Below are 15 films that contain titanium. For each, maximum atomic spin moment and work function were calculated with PBEsol, using SIESTA.

| crystal | crystal structure | film | max. spin moment of an atom (μB) | work function (eV) |
|---|---|---|---|---|
| Ti3O5(001) | Cmcm | 14.9 Å | 0.004 | 3.0 |
| TiAl2Ru2(001) | – | 14 Å, Ti at the surface | 0.071 | 3.0 |
| Ti2In3N5(110) | – | 8 Å, Ti at the surface | 0.420 | 3.2 |
| Ti2Co3Rh3(111) | – | 8 Å, Rh at the surface | 0.495 | 4.9 |
| TiCo2Sn(110) | Heusler | 8.5 Å | 0.648 | 4.1 |
| TiVO4(100) | I-4m2 | 5.6 Å | 0.788 | 4.6 |
| Cs2TiPCl(11-20) | P-6m2 | 8.5 Å | 0.943 | 1.6 |
| TiAlO3(11-20) | R3c | 9.9 Å | 1.060 | 3.8 |
| TiVSi4(110) | F222 | 6.0 Å | 1.338 | 4.1 |
| ZrTiCu(001) | – | 11 Å, Ti at the surface | 1.359 | 3.1 |
| LaMgTi2(111) | – | 9 Å, Ti at the surface | 1.364 | 2.7 |
| TiNiO3(0001) | R-3 | 18.1 Å | 1.481 | 6.7 |
| TiCr2S4(001) | C2/m | 5.3 Å | 1.522 | 4.9 |
| TiCoO3(0001) | R-3 | 9.2 Å | 2.525 | 4.7 |
| HfTiCrN3(110) | I4mm | 6.5 Å | 2.917 | 2.7 |

Sorting by work function gives no clear order in the maximum atomic spin moment. HfTiCrN3(110) has the largest maximum atomic spin moment in the table, 2.917 μB. The smallest maximum atomic spin moment belongs to Ti3O5(001), with 0.004 μB.